Table of maximum gap near the Fermi level and distance to the site's neighbours for aluminium-doped crystals

The table lists 12 aluminium-doped crystals with their maximum gap near the Fermi level and distance to the site's neighbours. We calculate all values with PBEsol in the unnamed plane-wave code.

```
crystal,crystal structure,defect,max. gap near the Fermi level (eV),mean distance to neighbours (Å)
Si3N4,I-43d,"Al-doped, cell of 56 atoms",3.90,1.85
Si3Ge,P2/m,"Al-doped, cell of 32 atoms",0.23,2.43
Cu2ZnSnSe4,I-4,"Al-doped, cell of 32 atoms",0.28,2.43
InCuSiSe4,I-4,"Al-doped, cell of 35 atoms",1.04,2.40
BeCdGe2As4,I-4,"Al-doped, cell of 40 atoms",0.32,2.47
Cd4Te3Se,Pm,"Al-doped, cell of 32 atoms",0.35,2.58
SiGe4,R-3m,"Al-doped, cell of 70 atoms",0.24,2.46
MgS,P6_3mc,"Al-doped, cell of 48 atoms",2.92,2.31
Mg3Zn2O5,R-3m,"Al-doped, cell of 40 atoms",2.31,1.98
MgPbTeSe,R3m,"Al-doped, cell of 28 atoms",0.38,2.91
ScN,zinc blende,"Al-doped, cell of 32 atoms",2.26,1.95
Y2ZnNiO6,R-3,"Al-doped, cell of 40 atoms",0.84,1.91
```

Crystals with a larger maximum gap near the Fermi level mostly have a smaller distance to the site's neighbours. An exception is Al-doped MgPbTeSe against Al-doped Si3Ge. Its maximum gap near the Fermi level is larger (0.38 eV against 0.23 eV), yet its distance to the site's neighbours is larger (2.91 Å against 2.43 Å).

Al-doped MgS and Al-doped Y2ZnNiO6 also break the trend. Al-doped MgS has the larger maximum gap near the Fermi level, 2.92 eV against 0.84 eV. Yet its distance to the site's neighbours is larger than that of Al-doped Y2ZnNiO6, 2.31 Å against 1.91 Å. Al-doped MgPbTeSe has the largest distance to the site's neighbours in the table, at 2.91 Å. Al-doped Si3N4 has the smallest, at 1.85 Å.